**Computed formation energy, lattice parameter a and density of crystals of space group P-62m that contain palladium**

Using HSE06 within the unnamed code, we calculated the formation energy, lattice parameter a and density of 7 crystals of space group P-62m that contain palladium. The results are collected in the table. Values of the mean atomic mass follow from the formula of each crystal and are not calculation results.

| crystal | formation energy (eV/atom) | mean atomic mass (u) | a (Å) | density (g/cm³) |
|---|---|---|---|---|
| Zr3Al3PdIr2 | -1.05 | 94 | 7.27 | 9.030 |
| Zr3Al3PdRh2 | -1.01 | 74 | 7.26 | 7.157 |
| Pd2Si | -0.87 | 80 | 6.48 | 9.538 |
| Al2Pd | -0.70 | 53 | 7.21 | 5.894 |
| Zr3Al3Cu2Pd | -0.63 | 65 | 6.58 | 6.407 |
| Zr3Al3Ag2Pd | -0.50 | 75 | 6.76 | 6.822 |
| Pd5Mo | -0.08 | 105 | 4.80 | 11.803 |

The largest lattice parameter a in the table, 7.27 Å, belongs to Zr3Al3PdIr2, and the smallest, 4.80 Å, to Pd5Mo. Crystals with a higher formation energy tend to have a smaller lattice parameter a. This tendency is not without exceptions. Although Zr3Al3Ag2Pd has the higher formation energy (-0.50 eV/atom against -0.87 eV/atom for Pd2Si), its lattice parameter a of 6.76 Å is larger than that of Pd2Si, 6.48 Å. The 4 crystals that contain zirconium have a mean lattice parameter a of 6.97 Å, compared with 6.16 Å for the remaining entries.